### Density, volume per atom and formation energy for crystals that contain tin

The table lists the density, volume per atom and formation energy of 10 crystals that contain tin, calculated with LDA in CP2K.

```
crystal     structure  density (g/cm³)  volume per atom (Å³)  formation energy (eV/atom)
SnO          wurtzite             5.86                19.090                       -0.91
SnPb3Se4       P4/mmm             8.23                26.640                       -0.48
Sn6SeS5         P-3m1             5.61                23.471                       -0.47
SnPb3Te3S      P4/mmm             8.03                29.846                       -0.36
SiGe2Sn3N8         C2             6.18                12.309                       -0.32
KSnBi          P6_3mc             5.68                35.758                       -0.30
GeSnTe2        P4/mmm             6.61                28.061                       -0.12
CdSnAs2          Aem2             5.80                27.274                       -0.06
Si2Sn            P3m1             4.12                23.496                        0.16
SiGe5Sn3C9       P31m             6.30                12.536                        0.54
```

The density and the formation energy show no clear relation in this table. SnO and CdSnAs2 are almost equal in density, 5.86 g/cm³ and 5.80 g/cm³, while the formation energy is -0.91 eV/atom for SnO and -0.06 eV/atom for CdSnAs2.